**Lattice parameter a and minimum optical phonon frequency of crystals of space group Pmmm that contain silicon**

Below are 10 crystals of space group Pmmm that contain silicon with their lattice parameter a and minimum optical phonon frequency. All values were calculated in the unnamed plane-wave code at the PBEsol level.

```json
[
  {"crystal": "Ti2CdSi", "a (Å)": 2.8671, "min. optical phonon at Γ (cm⁻¹)": 116.86},
  {"crystal": "TiPdSi2", "a (Å)": 3.4959, "min. optical phonon at Γ (cm⁻¹)": 91.35},
  {"crystal": "Ta2SiGe", "a (Å)": 3.5259, "min. optical phonon at Γ (cm⁻¹)": -88.90},
  {"crystal": "TiTaSi2", "a (Å)": 3.5454, "min. optical phonon at Γ (cm⁻¹)": -50.99},
  {"crystal": "Ti3NbSi4", "a (Å)": 3.5520, "min. optical phonon at Γ (cm⁻¹)": 28.98},
  {"crystal": "Hf2TaNbSi4", "a (Å)": 3.6888, "min. optical phonon at Γ (cm⁻¹)": 42.92},
  {"crystal": "Hf2TiNbSi4", "a (Å)": 3.7070, "min. optical phonon at Γ (cm⁻¹)": 58.85},
  {"crystal": "Co2PdRuSi8", "a (Å)": 3.7711, "min. optical phonon at Γ (cm⁻¹)": 84.42},
  {"crystal": "Co2NiRuSi8", "a (Å)": 3.7773, "min. optical phonon at Γ (cm⁻¹)": 109.23},
  {"crystal": "Co2PtRuSi8", "a (Å)": 3.7921, "min. optical phonon at Γ (cm⁻¹)": 80.15}
]
```

Range of lattice parameter a: from 2.8671 Å for Ti2CdSi up to 3.7921 Å for Co2PtRuSi8. In this table the lattice parameter a and the minimum optical phonon frequency show no clear relation. The table gives imaginary frequencies as negative numbers. A structure with such a mode is not stable in this form.